Crystals that contain selenium: transverse speed of sound and shear modulus

Below you'll find 14 crystals that contain selenium with their transverse speed of sound and shear modulus. These are calculated values. The method was Stillinger-Weber, run in LAMMPS.

```
crystal,transverse speed of sound (km/s),shear modulus (GPa)
ZnCd3SeS3 (P3m1),2.844,39.90
Zn4TeSeS2 (Amm2),2.707,35.33
Cd5Se2S3 (I-4m2),2.659,36.92
Zn3TeSeS (Imm2),2.611,34.41
Zn4TeSe2S (P1),2.572,33.74
Zn7Se2S5 (I-4m2),2.523,28.25
Zn8Te4Se3S (I-4m2),2.457,32.30
CdSe (wurtzite),2.335,31.29
ZnCd3Te2SeS (Pmm2),2.183,26.62
Zn4HgTeSe4 (Imm2),2.132,27.38
CdHgSeS (I-4m2),2.054,28.12
Zn4CdTe4Se (Imm2),2.001,22.71
Hg7Se3S4 (R3m),1.649,21.67
Hg4TeSe2S (Cm),1.492,18.08
```

Crystals with a higher shear modulus mostly have a higher transverse speed of sound as well. It is a tendency, not a strict rule. Compare CdHgSeS with ZnCd3Te2SeS. CdHgSeS has the higher shear modulus of the two, 28.12 GPa against 26.62 GPa. Its transverse speed of sound is still lower, 2.054 km/s against 2.183 km/s. The transverse speed of sound of ZnCd3SeS3 is the highest here, 2.844 km/s. The transverse speed of sound of Hg4TeSe2S is the lowest, 1.492 km/s. The mean transverse speed of sound is 1.832 km/s for the 4 crystals that contain mercury. It is 2.489 km/s for all others.